## Crystals that contain nitrogen: computed volume per atom and density of states near the Fermi level

Here are the calculated volume per atom and density of states near the Fermi level for 7 crystals that contain nitrogen, obtained with r2SCAN in VASP 6.6.1.

```
crystal     structure  volume per atom (Å³)  DOS within 0.2 eV of the Fermi level (states/eV per atom)
Hf2TeN2         P-3m1                16.240                                                        0.1
AlB3SbN3           Cm                12.426                                                        0.1
Cd2Ge2I3N3         R3                24.586                                                        0.2
TaWCN             R3m                10.865                                                        0.3
Hf2Nb2CN3        R-3m                11.349                                                        0.3
HfTi3N4          R-3m                10.059                                                        0.4
Zr2Ti2NbN5       C2/m                10.828                                                        0.4
```

The volume per atom is largest for Cd2Ge2I3N3 (24.586 Å³) and smallest for HfTi3N4 (10.059 Å³). The volume per atom and the density of states near the Fermi level mostly run opposite: where the volume per atom is larger, the density of states near the Fermi level tends to be lower. Compare Cd2Ge2I3N3 with AlB3SbN3: volume per atom 24.586 Å³ against 12.426 Å³, density of states near the Fermi level 0.2 states/eV per atom against 0.1 states/eV per atom. The volume per atom of Cd2Ge2I3N3 is larger, and still its density of states near the Fermi level is higher.